Below are the bulk modulus, shear modulus, formation energy and lattice parameter a of 12 crystals of space group P1 that contain phosphorus. All values come from calculations with SevenNet-l3i5 in SevenNet 0.13.0.

\begin{tabular}{lrrrr}
\hline
crystal & bulk modulus (GPa) & shear modulus (GPa) & formation energy (eV/atom) & a (Å) \\
\hline
Ba2AsPBr2 & 31.48 & 10.46 & -1.02 & 4.94 \\
GaInP2N4O2 & 105.89 & 51.11 & -0.68 & 5.22 \\
RbKIn2B2P4H2O18 & 52.74 & 28.37 & -2.11 & 5.39 \\
Al3Ga3PN5 & 147.52 & 71.46 & -0.73 & 5.64 \\
Ni4SbAsP2S4 & 107.38 & 37.18 & -0.34 & 5.67 \\
Al2Ga4PN5 & 140.71 & 69.43 & -0.59 & 5.67 \\
Cd4Si3GeAs4P4 & 61.63 & 22.77 & -0.16 & 6.86 \\
Cd4SiGe3As4P4 & 58.91 & 21.79 & -0.12 & 6.95 \\
Al2GaInSbP3 & 61.52 & 33.57 & -0.36 & 7.12 \\
Cd2Ge2Bi2AsP & 36.78 & 8.15 & 0.05 & 7.19 \\
Ga4Sb2AsP & 52.35 & 26.32 & -0.23 & 7.22 \\
AlGaIn4As4P2 & 56.03 & 29.68 & -0.32 & 7.31 \\
\hline
\end{tabular}

At 71.46 GPa, the shear modulus of Al3Ga3PN5 is the highest in the set. That of Cd2Ge2Bi2AsP, 8.15 GPa, is the lowest. In general, a higher bulk modulus goes with a higher shear modulus in this table. With a bulk modulus of 61.63 GPa, Cd4Si3GeAs4P4 exceeds AlGaIn4As4P2 (56.03 GPa) in this respect, yet the shear modulus of Cd4Si3GeAs4P4, 22.77 GPa, is lower than that of AlGaIn4As4P2, 29.68 GPa. These results do not show whether each crystal can be made. Some are known only on paper.